Crystals that contain niobium: mean nearest-neighbour distance, minimum optical phonon frequency, shear modulus and formation energy

The table lists mean nearest-neighbour distance, minimum optical phonon frequency, shear modulus and formation energy for 14 crystals that contain niobium. All values were calculated with SevenNet-0 in SevenNet 0.13.0.

```
crystal,structure,mean nearest-neighbour distance (Å),min. optical phonon at Γ (cm⁻¹),shear modulus (GPa),formation energy (eV/atom)
ScNbO4,Cmmm,2.03,-89.0,75.8,-3.002
TaNb2Ru3,P4/mmm,2.72,-39.9,14.9,-0.252
HfTi2Nb2N5,R3m,2.17,80.9,92.7,-1.454
NbSnO4,Cmmm,2.07,107.5,66.6,-2.044
NbWMo2,Heusler,2.78,57.8,40.6,-0.174
TaNb3V2C6,C2/m,2.15,78.2,100.7,-0.485
Nb6GaPt,Pm-3,2.67,98.3,47.1,-0.292
NbW3Si7Ge,Imm2,2.62,72.3,57.1,-0.379
HfNbIr2O8,C2/m,2.03,60.7,62.8,-1.891
CaNbO3,cubic perovskite,2.19,-95.3,56.4,-2.675
Ta8Nb2Ge5,C2/m,2.70,37.5,34.1,-0.138
TaNb2Co8Mo,P3m1,2.49,54.8,50.6,-0.185
HfTiNb2O8,Pm,2.02,63.3,66.9,-2.860
NbAs,I4_1md,2.64,107.4,46.4,-0.610
```

TaNb3V2C6 has the highest shear modulus in the table, 100.7 GPa. TaNb2Ru3 has the lowest shear modulus, 14.9 GPa. Crystals with a higher shear modulus tend to have a smaller mean nearest-neighbour distance. HfTi2Nb2N5 breaks the tendency. With 92.7 GPa, its shear modulus is higher than the 62.8 GPa of HfNbIr2O8. Its mean nearest-neighbour distance of 2.17 Å is larger than the 2.03 Å of HfNbIr2O8. The 3 crystals that contain hafnium have a mean shear modulus of 74.1 GPa. The others average 53.7 GPa.

The table lists imaginary frequencies as negative numbers. A structure with such a mode is not stable as given.